Crystals that contain silver, calculated minimum direct gaps

The minimum direct gaps below were calculated for 21 crystals that contain silver with PW91, using FLEUR MaX-R8.1. The geometries come from an earlier relaxation with PBE. The mean atomic mass is not a calculated result. It follows from the formula.

```
crystal	structure	minimum direct gap (eV)	mean atomic mass (u)
CuAg3I4	R-3m	0.3	111.8
GaAgTe2	I-42d	0.2	108.2
LiAg3I4	C2/m	1.3	104.8
CeAg2As2	P-3m1	0.5	101.1
AlAgTe2	I-42d	1.0	97.5
AgBiO2	P6_3/mmc	1.7	87.2
GaAgSe2	I-42d	0.2	83.9
LiAg3Br4	C2/m	1.2	81.3
Cs2LaAgCl6	Fm-3m	3.6	72.5
Cs2AgSbCl6	Fm-3m	2.3	70.8
LaAgO2	P6_3/mmc	3.0	69.7
CsAgF2	R-3m	2.0	69.7
TaAg2SbO6	R-3	1.7	61.4
TaNbAg2O6	R-3	1.6	58.6
YAgO2	P6_3/mmc	2.7	57.2
GaAgO2	P6_3/mmc	1.7	52.4
LiAgCl2	Pmn2_1	2.4	46.4
ScAgO2	P6_3/mmc	2.6	46.2
Ag2SiF6	Fm-3m	2.7	39.8
LiAgF2	Pmn2_1	1.7	38.2
AlAgSi2N4	I-4	2.6	30.9
```

Crystals with a higher mean atomic mass mostly have a smaller minimum direct gap. Against this tendency, the mean atomic mass of Cs2LaAgCl6 exceeds that of LiAgF2 (72.5 u against 38.2 u), while its minimum direct gap is larger: 3.6 eV against 1.7 eV. The 3 entries that contain gallium average 0.7 eV in minimum direct gap, against 1.9 eV for all other entries.